This section reports calculated minimum direct gap and Young's modulus for 8 crystals that contain selenium. All values come from r2SCAN+rVV10 calculations carried out in VASP.

```
crystal          minimum direct gap (eV)  Young's modulus (GPa)
MgCdSeS (Pmm2)                     2.139                     46
MoSeS (P-3m1)                      1.621                     74
Hf2Se3S (P3m1)                     1.602                     62
Cd2SeS (P-4m2)                     1.188                     42
Cd4Se3S (P3m1)                     1.090                     40
Ge3Te2Se (P3m1)                    0.714                     66
CdHgSeS (Pmm2)                     0.293                     38
PbSe (P6_3mc)                      0.198                     30
```

As a rule, though not without exceptions, the crystals with a larger minimum direct gap are also those with a higher Young's modulus. MgCdSeS and Ge3Te2Se illustrate an exception: the minimum direct gap of MgCdSeS (2.139 eV) is larger than that of Ge3Te2Se (0.714 eV), but the Young's modulus of MgCdSeS (46 GPa) is lower than that of Ge3Te2Se (66 GPa).